### Crystals of space group P2/m that contain gold: lattice parameter b and lattice parameter a

Table entries give the lattice parameter b and lattice parameter a for 6 crystals of space group P2/m that contain gold. These values come from LDA calculations carried out in VASP.

| crystal | b (Å) | a (Å) |
|---|---|---|
| Fe3Au5 | 2.8250 | 4.724 |
| Fe3NiAu4 | 2.7952 | 4.580 |
| Fe3Ni2Au3 | 2.7276 | 4.499 |
| Ni2Cu3Au3 | 2.7235 | 4.437 |
| Zn2Co4AgAu | 2.6427 | 4.416 |
| Fe3Ni3Au2 | 2.6822 | 4.389 |

The lattice parameter a ranges from 4.389 Å for Fe3Ni3Au2 to 4.724 Å for Fe3Au5. The lattice parameter a and the lattice parameter b tend to increase together. The tendency does not hold for Zn2Co4AgAu and Fe3Ni3Au2. Of the two, Zn2Co4AgAu has the larger lattice parameter a, at 4.416 Å compared with 4.389 Å. Its lattice parameter b, however, is smaller: 2.6427 Å compared with 2.6822 Å.